**The formation energy and volume per atom of crystals of space group Ibam**

For 12 crystals of space group Ibam, the formation energy and volume per atom were calculated with PBE using VASP, and the results are collected in the following table. Unlike the other columns, the mean atomic mass is not calculated but is fixed by the chemical formula.

| crystal | formation energy (eV/atom) | volume per atom (Å³) | mean atomic mass (u) |
|---|---|---|---|
| Tb2VB4 | 0.07 | 15.7 | 59 |
| Er2V2Cr2Ga5 | -0.17 | 16.5 | 81 |
| Dy2CoC4 | -0.28 | 12.9 | 62 |
| Ni2Pd3Sb2 | -0.30 | 15.9 | 97 |
| Ho2Ni3Ge5 | -0.62 | 16.5 | 87 |
| Sm2Fe3As4 | -0.71 | 17.6 | 85 |
| Tm2Co2RuSi5 | -0.78 | 15.1 | 70 |
| Na2ZnSe2 | -0.94 | 24.5 | 54 |
| Nd2FeAs2 | -0.94 | 23.5 | 99 |
| Sr2TeCl2 | -2.05 | 40.7 | 75 |
| Sr2SeCl2 | -2.18 | 36.4 | 65 |
| Sr2SCl2 | -2.23 | 33.9 | 56 |

A larger volume per atom usually goes together with a lower formation energy in this table. Not every pair follows this rule. With 16.5 Å³ against 15.1 Å³, Er2V2Cr2Ga5 has a larger volume per atom than Tm2Co2RuSi5, but its formation energy is higher: -0.17 eV/atom compared with -0.78 eV/atom. Averaged over the 3 crystals that contain strontium, the formation energy is -2.15 eV/atom. For the remaining crystals the mean is -0.52 eV/atom.